# Calculated formation energy, Fermi velocity and degree of spin polarisation near the Fermi level across crystals that contain manganese

Using r2SCAN in VASP 6.6.1, we calculated the formation energy, Fermi velocity and degree of spin polarisation near the Fermi level of 7 crystals that contain manganese, and the results are listed below.

```
crystal,formation energy (eV/atom),mean Fermi velocity (×10⁵ m/s),degree of spin polarisation (%)
MnCo3 (Cu3Au type),-0.01,3.3,59.4
MnAg3 (Cu3Au type),0.06,9.1,30.8
MnAu3 (Cu3Au type),-0.18,9.0,25.8
MnAl2 (P4/mmm),-0.16,5.1,25.6
MnIn2 (P4/mmm),-0.04,6.7,20.6
MnGa2 (P4/mmm),-0.16,6.1,13.0
CaMnO2 (P4/mmm),-2.55,5.4,12.9
```

On the whole, degree of spin polarisation near the Fermi level and formation energy go together here: where the degree of spin polarisation near the Fermi level is higher, the formation energy is usually higher too. Exceptions exist. Take MnAu3: its degree of spin polarisation near the Fermi level, 25.8 %, is higher than that of MnIn2, 20.6 %. Yet its formation energy, -0.18 eV/atom, is lower than that of MnIn2, -0.04 eV/atom. Despite nearly matching degree of spin polarisation near the Fermi level (13.0 % for MnGa2, 12.9 % for CaMnO2), the two differ clearly in formation energy, with -0.16 eV/atom and -2.55 eV/atom.